## Calculated shear modulus, elastic constant C11, mean nearest-neighbour distance and formation energy of crystals that contain carbon

I calculated the shear modulus, elastic constant C11, mean nearest-neighbour distance and formation energy of 11 crystals that contain carbon with LDA, using SIESTA 5.4.2, and put the results in the table below.

```
crystal	structure	shear modulus (GPa)	C11 (GPa)	mean nearest-neighbour distance (Å)	formation energy (eV/atom)
Nb4C3N	Pm-3m	211.64	744.4	2.2084	-0.900
SiC	P6_3mc	193.46	512.1	1.8806	-0.282
SiSnC2	P-6m2	38.22	384.5	1.9452	1.185
Ge3C	P-4m2	68.01	184.2	2.1580	0.564
Ge2Sn3C	I-4m2	36.07	118.3	2.4503	0.487
MgSnSeC	R3m	13.29	92.4	2.2481	0.432
HfC	rock salt	200.61	582.5	2.2876	-1.089
TiC	rock salt	199.71	593.7	2.1348	-0.998
Zr3CN	R3c	102.41	338.4	2.2506	-1.343
ZrSiC2	P-6m2	34.07	272.4	2.0124	0.451
TaC	zinc blende	79.96	349.5	2.0612	-0.079
```

I see a tendency for a higher shear modulus to come with a higher elastic constant C11, with a few entries that don't follow it. I'd point to Zr3CN and SiSnC2 as one exception. The shear modulus is 102.41 GPa for Zr3CN and 38.22 GPa for SiSnC2, while the elastic constant C11 is 338.4 GPa for Zr3CN and 384.5 GPa for SiSnC2, so the elastic constant C11 of Zr3CN is lower despite its higher shear modulus. Nb4C3N has the highest shear modulus in the table at 211.64 GPa, and MgSnSeC has the lowest shear modulus at 13.29 GPa.